Using UPET 0.3.1 at the PET-OMAD-S+D3(BJ) level, the volume per atom, bulk modulus and density were obtained for 14 crystals of four elements. They are listed below.

```
crystal,volume per atom (Å³),bulk modulus (GPa),density (g/cm³)
YScGa2N4 (R-3m),10.76,205.55,6.4
Y2ScGaN4 (P2/m),12.05,178.80,6.0
MgZnW2O8 (P2),10.76,155.02,7.5
InCuW2O8 (P2),11.34,148.92,8.2
ZrHf3Si4Se4 (I4mm),17.05,128.46,8.6
AlB5P3N3 (Cm),11.67,113.38,2.6
AlB3Sb3As (R3m),18.76,89.81,5.5
ScGa2In3P6 (Cm),22.94,71.76,4.3
GaInAsP (Pmm2),23.28,69.31,5.2
AlIn4Sb3As2 (R3m),29.79,51.90,5.6
Al2GaInSb4 (P1),29.23,51.78,5.2
BiSbTeSe2 (C2/m),27.26,47.26,7.5
ZrHfPb2S6 (Pmc2_1),21.35,40.63,6.8
CsKPtF6 (F-43m),17.38,19.68,5.1
```

There is a general tendency for the bulk modulus to decrease as the volume per atom increases. GaInAsP and CsKPtF6 go against this: GaInAsP has the larger volume per atom (23.28 Å³ against 17.38 Å³), yet its bulk modulus is higher (69.31 GPa against 19.68 GPa).